Calculated band gap, bulk modulus and volume per atom of crystals that contain strontium

The table lists the band gap, bulk modulus and volume per atom of 16 crystals that contain strontium, as calculated with r2SCAN in the unnamed plane-wave code.

| crystal | structure | band gap (eV) | bulk modulus (GPa) | volume per atom (Å³) |
|---|---|---|---|---|
| Sr2HfNbO6 | P4/mmm | 0.0 | 181.02 | 13.57 |
| SrNiF6 | R-3m | 2.1 | 66.78 | 12.07 |
| SrGeO3 | cubic perovskite | 1.0 | 193.42 | 11.00 |
| BaSr | CsCl type | 0.0 | 9.63 | 60.79 |
| Sr2MgReO6 | Fm-3m | 0.0 | 147.24 | 12.25 |
| SrO | NiAs type | 3.5 | 90.12 | 16.91 |
| SrCd | CsCl type | 0.0 | 27.02 | 32.97 |
| SrNiBr6 | R-3m | 0.0 | 12.98 | 30.48 |
| BaSrO2 | P-3m1 | 3.1 | 81.59 | 18.70 |
| BaSrGe2O6 | P4/mmm | 0.4 | 180.66 | 11.50 |
| SrCdSnH2 | P3m1 | 0.0 | 39.08 | 19.41 |
| SrHg | CsCl type | 0.0 | 32.91 | 31.22 |
| Sr3Ti2RuO9 | P-3m1 | 0.0 | 191.34 | 11.98 |
| BaSrHfTiO6 | Pmmm | 2.8 | 177.83 | 13.29 |
| Sr2LiReO6 | Fm-3m | 2.1 | 105.12 | 12.08 |
| Sr2LiRuO6 | I4/m | 0.0 | 100.10 | 11.90 |

Where the bulk modulus is higher, the volume per atom is mostly smaller. This tendency is not followed by Sr2HfNbO6 and Sr2LiRuO6. Although Sr2HfNbO6 has the higher bulk modulus (181.02 GPa, compared with 100.10 GPa for Sr2LiRuO6), its volume per atom of 13.57 Å³ is larger than the 11.90 Å³ of Sr2LiRuO6. A mean bulk modulus of 144.84 GPa is found for the 10 crystals that contain oxygen, compared with 31.40 GPa for the rest.